# Computed lattice parameter a, density of states near the Fermi level and degree of spin polarisation near the Fermi level of crystals of space group P-4m2 that contain selenium

Below are 6 crystals of space group P-4m2 that contain selenium with their lattice parameter a, density of states near the Fermi level and degree of spin polarisation near the Fermi level. The values were calculated with rev-vdW-DF2, using VASP 6.6.1. The mean atomic masses are taken from the formulas and were not calculated.

| crystal | a (Å) | DOS within 0.2 eV of the Fermi level (states/eV per atom) | degree of spin polarisation (%) | mean atomic mass (u) |
|---|---|---|---|---|
| CrFeSe2 | 3.5832 | 0.5 | 2 | 66.4 |
| FeNiSe2 | 3.6376 | 0.9 | 49 | 68.1 |
| ZnFeSe2 | 3.9668 | 0.9 | 76 | 69.8 |
| CrTl2Fe3Se4 | 3.7592 | 0.7 | 9 | 94.4 |
| CrTl2Ni3Se4 | 3.8485 | 0.9 | 36 | 95.3 |
| Zn3CrTl2Se4 | 4.1166 | 0.4 | 8 | 97.3 |

As a tendency, a higher mean atomic mass goes with a larger lattice parameter a. Compare CrTl2Fe3Se4 with ZnFeSe2: mean atomic mass 94.4 u against 69.8 u, lattice parameter a 3.7592 Å against 3.9668 Å. The mean atomic mass of CrTl2Fe3Se4 is higher, and still its lattice parameter a is smaller. Of the crystals, 3 contain thallium. Their mean lattice parameter a is 3.9081 Å, that of the others 3.7292 Å. The lattice parameter a ranges from 3.5832 Å for CrFeSe2 to 4.1166 Å for Zn3CrTl2Se4.